## Table of work function, net spin moment per atom and density of states near the Fermi level for films that contain manganese

So far I have finished 7 films that contain manganese. The table shows their work function, net spin moment per atom and density of states near the Fermi level, all calculated with RPBE in VASP. Before these calculations, the structures had been relaxed with PBEsol.

| crystal | crystal structure | film | work function (eV) | net moment per atom (μB) | DOS within 0.2 eV of the Fermi level (states/eV per atom) |
|---|---|---|---|---|---|
| MnFe2Co(110) | P4mm | 7.9 Å | 4.61 | 2.10 | 1.2 |
| Mn2RuGe(100) | Ama2 | 4.1 Å | 4.40 | 1.45 | 1.0 |
| NbMnP(010) | Pnma | 7.1 Å | 4.18 | 0.39 | 0.9 |
| MnP(100) | Pnma | 7.7 Å | 4.69 | 0.93 | 0.7 |
| MnFePdSi(110) | – | 8 Å, Fe at the surface | 4.46 | 1.22 | 0.6 |
| MnSe(001) | rock salt | 13.1 Å | 3.85 | 2.24 | 0.6 |
| Mn2FeCuPd2Si2(110) | – | 8 Å, Cu at the surface | 4.45 | 1.15 | 0.5 |

I find the largest net spin moment per atom for MnSe(001), at 2.24 μB, and the smallest net spin moment per atom for NbMnP(010), at 0.39 μB. As far as these results go, there is no clear link between work function and net spin moment per atom.